Computed quasiparticle mass enhancement, Sommerfeld coefficient and maximum instantaneous d-shell moment across crystals that contain titanium

Using PBEsol+DMFT in w2dynamics 1.1.5 on the bands of Quantum ESPRESSO 7.5, the quasiparticle mass enhancement, Sommerfeld coefficient and maximum instantaneous d-shell moment were calculated for 12 crystals that contain titanium, and the results are tabulated below. The crystal structures had been relaxed beforehand with PBEsol. The calculations assume a paramagnet at 600 K.

```
crystal,mass enhancement,Sommerfeld coefficient γ (mJ/(K²·mol of atoms)),max. instantaneous moment of a d shell (μB)
BaTiSe3 (P4mm),1.05,0.324,1.497
TiTaSiC3 (Imm2),1.03,0.638,1.498
ZrHfTiN3 (Imm2),1.14,1.008,1.446
Ti2Al5Co (P4/mmm),1.45,2.596,1.648
TiTaVC3 (Imm2),1.15,0.989,1.745
BaTiGaIr (F-43m),1.16,0.399,1.694
HfTiRu3 (P4mm),1.19,3.058,1.597
TiAg3 (P6_3/mmc),1.67,4.933,1.859
Ti2SiGe (Pmc2_1),1.14,0.573,1.642
Zr2HfTiN2 (Amm2),1.06,1.308,1.503
ZrTiNbN3 (Imm2),1.13,0.977,1.605
TiSi2 (Fddd),1.10,0.956,1.639
```

On the whole, the maximum instantaneous d-shell moment rises with the quasiparticle mass enhancement. For ZrHfTiN3 and Zr2HfTiN2 the order is different: ZrHfTiN3 has the larger quasiparticle mass enhancement (1.14 versus 1.06), while its maximum instantaneous d-shell moment (1.446 μB) is smaller than that of Zr2HfTiN2 (1.503 μB). HfTiRu3 relative to Ti2SiGe is a further case. Its quasiparticle mass enhancement is larger (1.19 and 1.14 respectively), whereas its maximum instantaneous d-shell moment is smaller (1.597 μB and 1.642 μB respectively). Values of maximum instantaneous d-shell moment range from 1.446 μB for ZrHfTiN3 to 1.859 μB for TiAg3.